# Computed substitution energy, maximum atomic spin moment and gap between filled and empty levels of selected iron-doped crystals that contain nitrogen

Using PBEsol as implemented in VASP, the substitution energy, maximum atomic spin moment and gap between filled and empty levels of 6 iron-doped crystals that contain nitrogen were calculated. The results are shown below.

```
crystal	crystal structure	defect	substitution energy (eV)	max. spin moment of an atom (μB)	gap between filled and empty levels (eV)
GaAl3N4	P3m1	Fe-doped, cell of 32 atoms	2.30	3.7	0.549
AlGaIn2N4	P2_1	Fe-doped, cell of 32 atoms	2.11	3.7	0.381
InN	wurtzite	Fe-doped, cell of 36 atoms	1.12	3.6	0.000
ScAl2N3	P6_3mc	Fe-doped, cell of 36 atoms	3.75	3.5	0.914
AlBN2	P3m1	Fe-doped, −1.6% biaxial strain in the (0001) plane, cell of 36 atoms	3.90	3.4	0.556
Si2GeN4	Pm	Fe-doped, cell of 28 atoms	5.13	3.0	0.000
```

The substitution energy ranges from 1.12 eV for Fe-doped InN to 5.13 eV for Fe-doped Si2GeN4. Where the maximum atomic spin moment is larger, the substitution energy is mostly lower. Fe-doped GaAl3N4 goes against this trend. Its maximum atomic spin moment is larger than that of Fe-doped InN, 3.7 μB against 3.6 μB. Yet its substitution energy is higher, 2.30 eV against 1.12 eV.